This table lists the minimum direct gap, elastic constant C44, transverse speed of sound and lattice parameter a of 6 crystals of space group P4/mmm that contain phosphorus. The values were calculated with PBEsol in VASP.

```
crystal	minimum direct gap (eV)	C44 (GPa)	transverse speed of sound (km/s)	a (Å)
CsCd4P3	0.4	11	1.80	4.39
RbMg4As2P	1.2	7	2.39	4.40
CsMg4As2P	1.2	12	2.50	4.41
CsMg4P3	1.3	12	2.80	4.35
CsBe4P3	0.8	40	3.67	3.65
CaMg2PN	0.2	59	5.09	4.17
```

The table spans values of the elastic constant C44 from 7 GPa to 59 GPa. The top value is found for CaMg2PN. The bottom value is found for RbMg4As2P. In most cases, a higher transverse speed of sound goes with a higher elastic constant C44. Comparing RbMg4As2P and CsCd4P3 shows an exception. The transverse speed of sound is higher for RbMg4As2P (2.39 km/s) than for CsCd4P3 (1.80 km/s). The elastic constant C44, however, is lower for RbMg4As2P (7 GPa) than for CsCd4P3 (11 GPa).